## Calculated volume per atom and density for crystals that contain indium

Here we compare 7 crystals that contain indium. We calculate their volume per atom and density with r2SCAN+D3(BJ)-ATM, using the unnamed plane-wave code. The mean atomic mass does not come from the calculations. It follows from the formula.

```
crystal    structure  volume per atom (Å³)  mean atomic mass (u)  density (g/cm³)
AlGaInP3        P3m1                 21.89                  50.7             3.85
GaIn4P5          R3m                 24.39                  68.4             4.66
AlInAs2        P-4m2                 25.20                  72.9             4.80
In2SbP         P-4m2                 29.86                  95.6             5.32
In4GeSb2S      I-42m                 31.09                 100.9             5.39
Y2ScInN4        C2/m                 13.22                  49.2             6.18
ScInN2        P4/mmm                 11.96                  46.9             6.52
```

The crystals fall into the same sequence by mean atomic mass as by volume per atom, with no exception. In4GeSb2S has the largest volume per atom in the table, 31.09 Å³, and ScInN2 has the smallest volume per atom, 11.96 Å³.